Table lists 20 crystals that contain boron with Poisson's ratio, estimated Vickers hardness, Debye temperature and longitudinal speed of sound, calculated with PET-OMAD-S in UPET.

```
crystal    structure  Poisson's ratio  estimated Vickers hardness (GPa)  elastic Debye temperature (K)  longitudinal speed of sound (km/s)
InBSb2          P3m1            0.328                               3.3                         214.83                                3.72
In2BSb2P        P3m1            0.313                               3.8                         240.06                                4.06
In4BP5            Cm            0.293                               5.3                         324.01                                5.05
InBSbAs          R3m            0.272                               5.5                         290.15                                4.44
AlGaB2N4         R3m            0.271                              20.3                         910.49                                9.95
AlBP2          P-4m2            0.269                               9.2                         635.60                                8.54
GaB2PN2         P3m1            0.268                              16.8                         790.45                                9.04
Al2BAsP2        Imm2            0.260                               8.1                         525.89                                7.31
Al2BAs2P        Imm2            0.259                               7.6                         464.22                                6.51
AlB2SbP2        P3m1            0.255                               9.3                         516.76                                6.94
GaBAs2          P3m1            0.250                               8.0                         398.97                                5.47
AlB2AsP2       I-4m2            0.250                              10.9                         616.53                                7.96
GaBAs2         P-4m2            0.243                               8.6                         413.32                                5.61
GaB2SbAs2       P3m1            0.242                               8.5                         400.48                                5.44
InB4P5            Cm            0.216                              14.0                         680.21                                8.19
AlB4As5         Imm2            0.211                              12.3                         544.71                                6.78
GaB4P5            Cm            0.209                              15.4                         763.43                                8.98
B4P3N             Cm            0.195                              21.9                        1041.00                               11.14
B3PN2           Imm2            0.181                              32.3                        1338.71                               12.87
B4PN3          P-43m            0.168                              36.0                        1435.26                               13.47
```

In most rows a higher Poisson's ratio goes with a lower estimated Vickers hardness. AlGaB2N4 vs GaB2SbAs2: the Poisson's ratio of AlGaB2N4 is higher (0.271 vs 0.242), its estimated Vickers hardness higher (20.3 GPa vs 8.5 GPa). Contrary to the trend.

GaB2PN2 and GaBAs2 (P-4m2) also go against the trend: GaB2PN2 has the higher Poisson's ratio (0.268 vs. 0.243), but its estimated Vickers hardness is higher (16.8 GPa vs. 8.6 GPa). Of all entries, InBSb2 has the highest Poisson's ratio and B4PN3 the lowest (0.328 and 0.168). Mean Poisson's ratio: 0.284 for the 5 crystals that contain indium, 0.235 for the others.